None of the numbers in this table were measured. They are the lattice parameter a and density of 9 crystals of space group Pmmm that contain copper, computed with SevenNet-l3i5 in SevenNet 0.13.0. Only the mean atomic mass does not come from the calculations, since it is determined by the formula.

| crystal | mean atomic mass (u) | a (Å) | density (g/cm³) |
|---|---|---|---|
| CoNiCuPt | 94 | 3.714 | 12.6 |
| Ti2CoCu2Pt2Ru | 97 | 3.501 | 11.6 |
| TiCoCuPt | 91 | 3.567 | 11.4 |
| Zn4Cu2AuRh | 86 | 3.449 | 10.1 |
| NiCu3 | 62 | 2.524 | 9.0 |
| AlCu3 | 54 | 2.745 | 7.3 |
| Al8Ni6CuPt | 52 | 2.864 | 6.9 |
| Al4CoNi2Cu | 43 | 2.848 | 5.9 |
| Ti2AlCu | 47 | 2.818 | 5.1 |

- No crystal here exceeds CoNiCuPt in lattice parameter a, which reaches 3.714 Å, and none falls below NiCu3, at 2.524 Å.
- There is a general tendency in the table for a larger lattice parameter a to go along with a higher density.
- One exception is Al4CoNi2Cu. Its lattice parameter a of 2.848 Å is larger than the 2.524 Å of NiCu3, but its density, at 5.9 g/cm³, is lower than that of NiCu3, at 9.0 g/cm³.
- If we separate the 4 crystals that contain platinum from the rest, the mean lattice parameter a comes to 3.412 Å for that group and 2.877 Å for the others.

A calculation of this sort does not reveal whether all of these crystals can be synthesised. Several may exist only on paper.